Values of lattice parameter a and band gap were computed with rSCAN in VASP for 11 crystals with the cubic perovskite structure. They are listed below. The column of mean atomic mass is derived from the formula of each crystal rather than calculated.

\begin{tabular}{lrrr}
\hline
crystal & a (Å) & band gap (eV) & mean atomic mass (u) \\
\hline
SrCoO3 & 3.7920 & 0.0 & 38.91 \\
NbPbO3 & 4.0544 & 0.0 & 69.62 \\
CsSnI3 & 6.2533 & 0.5 & 126.46 \\
BaSnO3 & 4.1393 & 1.4 & 60.81 \\
GeSnO3 & 4.0105 & 2.1 & 47.87 \\
BaTiO3 & 4.0029 & 2.1 & 46.64 \\
SrSnO3 & 4.0607 & 2.2 & 50.87 \\
SrTiO3 & 3.9075 & 2.2 & 36.70 \\
CaSnO3 & 4.0170 & 2.6 & 41.36 \\
HfPbO3 & 4.1148 & 2.9 & 86.74 \\
SrZrO3 & 4.1445 & 3.9 & 45.37 \\
\hline
\end{tabular}

In the series CaSnO3 2.6 eV, SrSnO3 2.2 eV, BaSnO3 1.4 eV, one element is replaced by the next one down its group, and the band gap decreases at every step. Comparing the band gap with the lattice parameter a for these crystals gives no clear relation.